# Crystals of two elements: Poisson's ratio, bulk modulus, volume per atom and Young's modulus

This entry collects 8 crystals of two elements. For each one I list the Poisson's ratio, bulk modulus, volume per atom and Young's modulus, calculated in SIESTA at the LDA level.

```
crystal   structure  Poisson's ratio  bulk modulus (GPa)  volume per atom (Å³)  Young's modulus (GPa)
NbN         WC type            0.228              353.63                 10.55                 577.97
CdSe      NiAs type            0.394               78.93                 22.31                  50.25
PdPt3    Cu3Au type            0.383              301.02                 14.57                 210.93
SnS       NiAs type            0.315               57.24                 23.45                  63.60
PdS       NiAs type            0.472              161.91                 15.38                  27.37
HfS2         P6_3mc            0.261               46.29                 20.99                  66.46
TaN         WC type            0.218              389.35                 10.40                 658.41
Nb3Ag         Fm-3m            0.404              192.12                 17.09                 110.52
```

Of all rows, SnS shows the largest volume per atom, at 23.45 Å³. The smallest volume per atom belongs to TaN, at 10.40 Å³. As a rough rule, a higher bulk modulus comes with a smaller volume per atom in these crystals.

CdSe and HfS2 do not fit the trend: bulk modulus 78.93 GPa against 46.29 GPa, yet volume per atom 22.31 Å³ against 20.99 Å³, so the volume per atom of CdSe is larger. I split the table: the 3 crystals that contain sulfur average 19.94 Å³ in volume per atom, the remaining ones 14.98 Å³.